The table gives calculated values for 8 crystals of space group Im-3. It shows the transverse speed of sound, elastic constant C12 and lattice parameter a. We used PBEsol in the unnamed plane-wave code for all of them.

```
crystal  transverse speed of sound (km/s)  C12 (GPa)   a (Å)
IrBi3                                 1.9      47.91  9.6696
PdSb3                                 1.9      53.75  9.4249
FeSb3                                 2.5      43.12  9.0452
IrSb3                                 2.6      56.62  9.2774
RhSb3                                 2.7      53.69  9.2478
CoSb3                                 2.9      42.67  8.9855
IrAs3                                 3.2      78.06  8.4840
IrP3                                  4.0     104.63  8.0095
```

The transverse speed of sound and the lattice parameter a tend to move in opposite directions. A crystal with a higher transverse speed of sound usually has a smaller lattice parameter a. An exception is IrSb3. Its transverse speed of sound is higher than that of FeSb3, at 2.6 km/s against 2.5 km/s. Its lattice parameter a is larger, though, at 9.2774 Å against 9.0452 Å. In the series CoSb3 2.9 km/s, RhSb3 2.7 km/s, IrSb3 2.6 km/s, one element moves down its group. The transverse speed of sound goes down every time.